The band gaps of 12 crystals of space group P2_1 were calculated with LDA, using GPAW, and are collected in the table. The calculations used structures previously relaxed with PBEsol. The column for mean atomic mass is derived from the formula and does not depend on the calculations.

| crystal | mean atomic mass (u) | band gap (eV) |
|---|---|---|
| ScTaO4 | 48.32 | 3.07 |
| YTaO4 | 55.64 | 3.01 |
| Cs2HgBr4 | 112.29 | 2.25 |
| TiNbNO3 | 33.80 | 2.02 |
| WMoO6 | 46.97 | 1.01 |
| Al2GaInSbAs3 | 73.13 | 0.52 |
| Co2SbAsSe2 | 78.75 | 0.39 |
| CoRuSi2 | 54.04 | 0.00 |
| Co2SiGe | 54.65 | 0.00 |
| Cr2GaAs | 62.16 | 0.00 |
| WMoSe6 | 94.20 | 0.00 |
| NiRuSi2 | 53.98 | 0.00 |

Within the present data, the mean atomic mass gives no clear indication of the band gap. YTaO4 (55.64 u) and Co2SiGe (54.65 u) are nearly matched in mean atomic mass. Their band gap, by contrast, is 3.01 eV and 0.00 eV, respectively. With LDA, calculated band gaps generally fall below the measured values.